**Computed maximum atomic spin moments for a set of crystals that contain manganese**

Listed in the table are the maximum atomic spin moments of 15 crystals that contain manganese, computed with PBE using the FLEUR code. The structures themselves come from an earlier relaxation with PBEsol, not from the method used for the properties. The column with the mean atomic mass follows from the formula alone, not from the calculations.

```
crystal,mean atomic mass (u),max. spin moment of an atom (μB)
MnCoNi3Pt3 (Pmm2),109,3.5
Mn2NiCuBiSb (Pmm2),94,3.8
MnHgSeS (P3m1),92,4.2
MgMnTe2 (P3m1),84,4.4
Mn2ZnSe4 (spinel),70,3.6
MnFeNi9Pt (Amm2),70,3.1
Mn3Zn4Cr (P4/mmm),60,2.9
Mn3Ga (Pm-3n),59,0.4
MnFeCo6 (P4/mmm),58,2.5
MnFeCoNi5 (Pmm2),58,3.1
MnCd3O4 (Pm-3m),57,4.4
Mn6ZnAgCN (P4mm),53,2.9
CsMnF3 (cubic perovskite),49,4.5
Mn3CuN (Pm-3m),48,1.5
MnNiF4 (Cmmm),32,4.4
```

The maximum atomic spin moment ranges from 0.4 μB for Mn3Ga up to 4.5 μB for CsMnF3. If you compare the maximum atomic spin moment with the mean atomic mass crystal by crystal, no clear trend appears. A similar mean atomic mass does not guarantee a similar maximum atomic spin moment. Mn3Ga has 59 u and MnFeCoNi5 has 58 u, yet their maximum atomic spin moment values are 0.4 μB and 3.1 μB.